The formation energy and volume per atom of crystals of space group C2/m that contain carbon

Using PBE in the unnamed code, I worked out the formation energy and volume per atom for 18 crystals of space group C2/m that contain carbon, and these calculated values make up the table below. Unlike the other columns, the mean atomic mass comes straight from the formula rather than from the calculations. Measured densities are usually slightly higher than those from PBE, because PBE tends to give slightly larger volumes. It should be remembered that these calculations cannot tell us whether every one of these crystals can be made. Some are known only on paper.

```
crystal    formation energy (eV/atom)  volume per atom (Å³)  mean atomic mass (u)
Nb3CN2                        -0.8775                  11.0                 53.12
Zr8CN7                        -1.6476                  12.2                 52.49
Li2CO3                        -1.8221                   9.5                 12.31
ZrHfCN                        -1.3817                  12.4                 73.93
HfTi5W2C8                     -0.6918                  10.5                 55.10
Hf5C5O2                       -1.2689                  12.2                 82.04
NaLiCO3                       -1.7380                  11.5                 14.99
Nb4V2C3                       -0.4877                  13.2                 56.62
Hf2Nb4C3                      -0.5767                  14.8                 84.96
Ge3SnC4                        0.6003                  13.7                 48.08
Ge3C                           0.4293                  17.4                 57.48
TiVCr4C4                      -0.3154                   9.8                 35.48
Hf2TiWC4                      -0.7317                  11.3                 79.59
ZrVCr4C4                      -0.2060                  10.5                 39.82
HfVCr4C4                      -0.2272                  10.4                 48.55
Ti5SnC6                       -0.3869                  10.7                 35.84
Ta2Nb4C3                      -0.5872                  14.1                 85.51
Zr2Nb4C3                      -0.5519                  15.0                 65.57
```

Ge3C comes out with the largest volume per atom in the table, 17.4 Å³, whilst Li2CO3 has the smallest volume per atom, 9.5 Å³. There is a general tendency for the volume per atom to be larger where the mean atomic mass is higher. Hf2TiWC4 goes against this. Its mean atomic mass is higher than that of Ge3SnC4 (79.59 u against 48.08 u), yet its volume per atom is smaller (11.3 Å³ against 13.7 Å³). Likewise, HfVCr4C4 has a higher mean atomic mass than NaLiCO3 (48.55 u and 14.99 u respectively), but the volume per atom of HfVCr4C4 is smaller, with 10.4 Å³ against 11.5 Å³. In the series TiVCr4C4 9.8 Å³, ZrVCr4C4 10.5 Å³, HfVCr4C4 10.4 Å³, only one element changes, moving down its group, but the volume per atom does not rise or fall consistently. If the table is split into the 3 crystals that contain chromium and the remainder, the mean volume per atom is 10.2 Å³ for the first group and 12.6 Å³ for the second.